### Calculated outward shift of the neighbours, defect formation energy and maximum shift of a host atom for point defects in crystals that contain antimony

All values in the table come from PBEsol calculations in VASP, and they cover the outward shift of the neighbours, defect formation energy and maximum shift of a host atom of 8 point defects in crystals that contain antimony.

```
crystal	crystal structure	defect	mean outward shift of neighbours (Å)	defect formation energy (eV)	max. shift of a host atom (Å)
BiSb3Te6	–	Sb-on-Te antisite (site 3 of 6), sheet, cell of 20 atoms	-0.059	1.05	0.1
InBi2SbTe6	–	Te vacancy (next to 3 Bi, 1 In and 2 Sb), sheet, cell of 19 atoms	-0.116	1.59	0.4
NaSbO3	R-3	Na vacancy, cell of 39 atoms	0.037	5.32	0.2
GaInSbAs	R3m	Sb-on-As antisite, cell of 28 atoms	0.137	0.42	0.1
In2SbP	P-4m2	P vacancy, cell of 31 atoms	-0.324	2.09	0.6
CaMn2Sb2	P-3m1	Sb vacancy, −2.4% biaxial strain in the (0001) plane, cell of 29 atoms	-0.414	2.77	0.5
Al8Sb3AsP4	R3m	Sb vacancy, cell of 31 atoms	-0.264	2.75	0.7
BSb	–	B vacancy, sheet, cell of 31 atoms	-0.154	0.77	0.2
```

There is a tendency for a larger outward shift of the neighbours to come with a smaller maximum shift of a host atom. The Sb vacancy in Al8Sb3AsP4 doesn't follow this. Its outward shift of the neighbours is larger than that of the Sb vacancy in CaMn2Sb2 (−0.264 Å against −0.414 Å), yet its maximum shift of a host atom, 0.7 Å, is larger than the 0.5 Å of the Sb vacancy in CaMn2Sb2. In terms of outward shift of the neighbours, the range runs from −0.414 Å for the Sb vacancy in CaMn2Sb2 up to 0.137 Å for the Sb-on-As antisite in GaInSbAs.